# Density of states near the Fermi level, net spin moment per atom and degree of spin polarisation near the Fermi level for crystals of four elements

The table lists the density of states near the Fermi level, net spin moment per atom and degree of spin polarisation near the Fermi level of 6 crystals of four elements, calculated with PBEsol in CP2K 2026.2. The crystal structures were relaxed beforehand with PBE. The mean atomic mass is not a calculated result. It follows from the formula.

```
crystal    structure  DOS within 0.2 eV of the Fermi level (states/eV per atom)  net moment per atom (μB)  degree of spin polarisation (%)  mean atomic mass (u)
ScMn2CuS4     P4/mmm                                                      0.472                       0.3                               32                 43.33
ScCo2CuS4     P4/mmm                                                      0.728                       0.2                                3                 44.33
Sr2MgReO6      Fm-3m                                                      0.376                       0.1                               69                 48.17
CaHfRu2O6        R32                                                      0.536                       0.2                               50                 51.67
Cs2TlNiF6      Fm-3m                                                      0.305                       0.1                               77                 64.29
HfTa2CrN4       P3m1                                                      0.503                       0.2                               15                 81.05
```

The degree of spin polarisation near the Fermi level is highest for Cs2TlNiF6 and lowest for ScCo2CuS4, with values of 77 % and 3 %. Crystals with a higher density of states near the Fermi level mostly have a lower degree of spin polarisation near the Fermi level. Compare CaHfRu2O6 and ScMn2CuS4: the density of states near the Fermi level of CaHfRu2O6 is higher (0.536 states/eV per atom against 0.472 states/eV per atom), while its degree of spin polarisation near the Fermi level of 50 % is higher than the 32 % of ScMn2CuS4.